Table of density and volume per atom for crystals of space group P3m1

For 19 crystals of space group P3m1, the density and volume per atom were calculated with PET-MAD-S 1.6 using UPET 0.3.1, and the results are given below.

```
crystal	density (g/cm³)	volume per atom (Å³)
AlGa2SbP2	4.21	23.03
Cu2AgAu	12.12	14.80
Al6PN5	3.12	11.68
HfNbCN	10.80	11.44
Mg3ZnHg2Te6	5.39	33.51
ScAlIn4As4N2	5.25	22.64
Ga4As3P	5.01	22.16
Y2MgAg2Sn	6.23	23.83
Zr2Ti2NbWN6	8.25	10.72
ZrHfTaN3	11.85	11.50
TiC	4.39	11.32
Cd2TeS	5.32	30.00
SiGe5Sn2	5.10	25.58
Hf3SnO8	3.66	29.60
TiSi4SnC4	4.11	13.21
MoSiC2	5.36	11.47
AlGa4InSb6	5.31	30.00
Rh3Ru7	12.43	13.58
ZnSiSb2	5.03	27.80
```

Of all entries, Mg3ZnHg2Te6 has the largest volume per atom, 33.51 Å³, and Zr2Ti2NbWN6 the smallest, 10.72 Å³. No clear tendency links the volume per atom of these crystals to their density. To obtain density in g/cm³, divide the mean atomic mass in u by the volume per atom in Å³ and multiply by 1.6605. ZrHfTaN3 and MoSiC2 have nearly the same volume per atom, 11.50 Å³ and 11.47 Å³, but clearly different density: 11.85 g/cm³ against 5.36 g/cm³. Averaged over the 4 crystals that contain carbon, the volume per atom is 11.86 Å³, compared with 22.03 Å³ for the rest. Calculations like these do not tell whether every listed crystal can be made. Some have never been made and exist only on paper.